### Distance to the site's neighbours and change in volume per atom of point defects in crystals that contain tantalum

The table below lists the distance to the site's neighbours and change in volume per atom of 15 point defects in crystals that contain tantalum, calculated with PET-MAD-S 1.6 in UPET 0.3.1.

| crystal | crystal structure | defect | mean distance to neighbours (Å) | change in volume (%) |
|---|---|---|---|---|
| HfTa2C3 | Immm | V-doped, cell of 30 atoms | 2.20 | -1.169 |
| Ta2C | CdI2 type | V-doped, cell of 27 atoms | 2.11 | -1.045 |
| TaSiC2 | P3m1 | N-doped, cell of 32 atoms | 2.04 | -0.768 |
| Hf3Ta2NbC6 | Pmm2 | 16.7% N | 2.27 | -0.649 |
| TaNb3AsP3 | Pmm2 | 16.7% S | 2.54 | -0.430 |
| Ti4TaC5 | R-3m | 6.67% N | 2.22 | -0.289 |
| HfTaNbC3 | Imm2 | 16.7% N | 2.30 | -0.276 |
| TaP | I4_1md | 5.56% Nb | 2.54 | 0.138 |
| TaW2N3 | P-6m2 | C-doped, cell of 24 atoms | 2.19 | 0.407 |
| TaAl3 | I4/mmm | In-doped, cell of 36 atoms | 2.86 | 1.093 |
| Ta2W3CN4 | P-6m2 | 8.33% O | 2.34 | 1.374 |
| TaNb2C3 | P-3m1 | Sb-doped, cell of 24 atoms | 2.30 | 1.504 |
| TiTa2C3 | P-3m1 | P-doped, cell of 24 atoms | 2.38 | 3.848 |
| TiTaSi2Ge2 | C2 | 25% In | 2.85 | 5.981 |
| TaMo5 | Cmmm | 20% Pb | 2.88 | 6.813 |

The distance to the site's neighbours tends to be larger where the change in volume per atom is larger, although the trend is not strict. An exception is C-doped TaW2N3: its change in volume per atom (0.407 %) is larger than that of TaNb3AsP3 with 16.7% S (-0.430 %), yet its distance to the site's neighbours (2.19 Å) is smaller than that of TaNb3AsP3 with 16.7% S (2.54 Å). Among the crystals considered, TaMo5 with 20% Pb has the largest change in volume per atom (6.813 %) and V-doped HfTa2C3 the smallest (-1.169 %). Those 3 crystals that contain titanium show a mean change in volume per atom of 3.180 %, whereas the others show 0.583 %.